## Computed band gaps for a set of crystals of space group P-6m2 that contain carbon

Here we compare 6 crystals of space group P-6m2 that contain carbon in terms of their band gaps. The values were computed with LDA, using Elk 10.4.9. The geometries used here come from an earlier relaxation with rev-vdW-DF2. It should be kept in mind that the mean atomic mass follows from the formula alone and is not a computed result.

| crystal | mean atomic mass (u) | band gap (eV) |
|---|---|---|
| SiSnC2 | 42.70 | 0.5 |
| SiGe2C | 46.34 | 0.0 |
| GeSiC2 | 31.18 | 1.4 |
| Si2GeC | 35.20 | 0.0 |
| SiC | 20.05 | 1.6 |
| GeSn2C | 80.52 | 0.0 |

There is a general tendency for the mean atomic mass to be lower where the band gap is larger. One exception is SiSnC2: its band gap of 0.5 eV is larger than that of Si2GeC (0.0 eV), but its mean atomic mass, 42.70 u, is higher than the 35.20 u of Si2GeC.